## Minimum direct gap and ionisation energy results for films that contain indium

Calculations with r2SCAN in the unnamed code were carried out for 14 films that contain indium. The table lists the resulting minimum direct gap and ionisation energy. Before these calculations, all structures were relaxed with PBE.

| crystal | crystal structure | film | minimum direct gap (eV) | ionisation energy (eV) |
|---|---|---|---|---|
| AlInO3(11-20) | R3m | 8.2 Å | 1.9 | 6.7 |
| Ga3InN4(010) | Cm | 8.3 Å | 1.4 | 5.8 |
| Al3InSb2P2(010) | Cm | 4.2 Å | 2.1 | 5.6 |
| GaIn3N4(010) | Cm | 7.0 Å | 0.9 | 5.6 |
| In4P3N(11-20) | R3m | 8.1 Å | 1.1 | 5.5 |
| GaIn4P5(11-20) | R3m | 6.2 Å | 1.1 | 5.5 |
| GaInN2(11-20) | R3m | 8.5 Å | 0.9 | 5.4 |
| Ga2InAs3(010) | Imm2 | 6.2 Å | 1.2 | 5.2 |
| GaIn2Sb2As(010) | Cm | 4.5 Å | 1.7 | 5.1 |
| In5AsN4(100) | Imm2 | 5.5 Å | 0.7 | 5.1 |
| Ga2InSbAs2(11-20) | P3m1 | 6.4 Å | 0.9 | 5.1 |
| InAs(110) | zinc blende | 15.3 Å | 0.7 | 5.1 |
| GaInAsN(11-20) | R3m | 7.4 Å | 0.5 | 4.8 |
| In2SbP(11-20) | P3m1 | 17.8 Å | 0.4 | 4.7 |

The ionisation energy was highest for AlInO3(11-20) (6.7 eV) and lowest for In2SbP(11-20) (4.7 eV). In most cases, the crystals with the higher ionisation energy also showed the larger minimum direct gap. Against the tendency, GaIn3N4(010) shows a higher ionisation energy than GaIn2Sb2As(010) (5.6 eV vs. 5.1 eV), while its minimum direct gap is smaller (0.9 eV vs. 1.7 eV).